Calculated values of volume per atom and density across crystals of space group R3m

Using MACE at the MACE-MPA-0 level, we calculated the volume per atom and density of 10 crystals of space group R3m. The results are tabulated below. The mean atomic mass in the table is not a calculated result but follows directly from the chemical formula.

| crystal | volume per atom (Å³) | mean atomic mass (u) | density (g/cm³) |
|---|---|---|---|
| ZrAlAg2BO6 | 13.2 | 40 | 5.032 |
| ZnPbTeSe | 34.5 | 120 | 5.768 |
| Bi5Sb3 | 35.4 | 176 | 8.268 |
| HfTi2V2N5 | 9.7 | 45 | 7.619 |
| MgHg4O5 | 17.2 | 91 | 8.773 |
| InAuTeSe | 32.9 | 130 | 6.532 |
| Bi7Sb | 36.5 | 198 | 9.010 |
| NaLiBrCl | 22.2 | 36 | 2.721 |
| Hf2Ti2WC5 | 11.2 | 70 | 10.342 |
| YCuSeO | 18.3 | 62 | 5.623 |

Crystals with a higher mean atomic mass generally have a larger volume per atom as well, although the trend is not without exceptions. For Hf2Ti2WC5 and NaLiBrCl the pattern is reversed: Hf2Ti2WC5 has the higher mean atomic mass (70 u vs 36 u) but the smaller volume per atom (11.2 Å³ vs 22.2 Å³). The largest volume per atom in the table belongs to Bi7Sb, at 36.5 Å³, and the smallest to HfTi2V2N5, at 9.7 Å³.